Below are 18 point defects in crystals that contain aluminium. Their density of states near the Fermi level and maximum shift of a host atom come from PBE calculations run in VASP 6.6.1.

| crystal | crystal structure | defect | DOS within 0.4 eV of the Fermi level (states/eV per atom) | max. shift of a host atom (Å) |
|---|---|---|---|---|
| Al12Mo | Im-3 | Al interstitial, cell of 27 atoms | 0.30 | 2.27 |
| AlGa2Sb2P | P3m1 | Sb vacancy (next to 3 Al and 1 Ga), cell of 23 atoms | 0.18 | 0.85 |
| Mg14ZnAl | Amm2 | Mg vacancy (site 5 of 7), cell of 31 atoms | 0.41 | 0.28 |
| Sr5Al9 | R-3m | Sr vacancy (18-fold site), cell of 27 atoms | 0.49 | 0.19 |
| Nb2AlC | P6_3/mmc | C interstitial, −0.75% biaxial strain in the (0001) plane, cell of 33 atoms | 0.38 | 0.18 |
| AlPt3 | I4/mcm | Pt-on-Al antisite, cell of 32 atoms | 0.75 | 0.18 |
| Al3NiCuIr | P4mm | Al-on-Ni antisite, cell of 24 atoms | 0.32 | 0.16 |
| Al3Ni2 | P-3m1 | Al vacancy (11-fold site), cell of 29 atoms | 0.37 | 0.15 |
| Al2NiAgRu | I4mm | Al-on-Ru antisite, cell of 25 atoms | 0.41 | 0.14 |
| AlPt | P2_13 | Al-on-Pt antisite, cell of 32 atoms | 0.18 | 0.14 |
| Al2Cu | I4/mcm | Al vacancy, cell of 23 atoms | 0.39 | 0.11 |
| Al3Pd2 | P-3m1 | Pd vacancy, cell of 29 atoms | 0.28 | 0.09 |
| VAlC2 | P3m1 | Al-on-V antisite (5-fold site), cell of 32 atoms | 0.17 | 0.09 |
| Al3CuPt | P3m1 | Cu-on-Al antisite (next to 3 Cu and 3 Pt), cell of 30 atoms | 0.22 | 0.08 |
| Ti3Al2MoN2 | P3m1 | N vacancy (next to 3 Mo and 3 Ti), cell of 31 atoms | 0.54 | 0.06 |
| Sc3AlC | Pm-3m | C vacancy, cell of 39 atoms | 0.37 | 0.05 |
| Al4CuRh | I422 | Cu vacancy, cell of 23 atoms | 0.44 | 0.05 |
| Al10WMo | P312 | W-on-Al antisite (site 4 of 5), cell of 36 atoms | 0.29 | 0.05 |

The mean maximum shift of a host atom is 0.79 Å for the 3 crystals that contain molybdenum and 0.18 Å for those that do not. The densities of states near the Fermi level do not follow the maximum shifts of a host atom in any clear way in these data.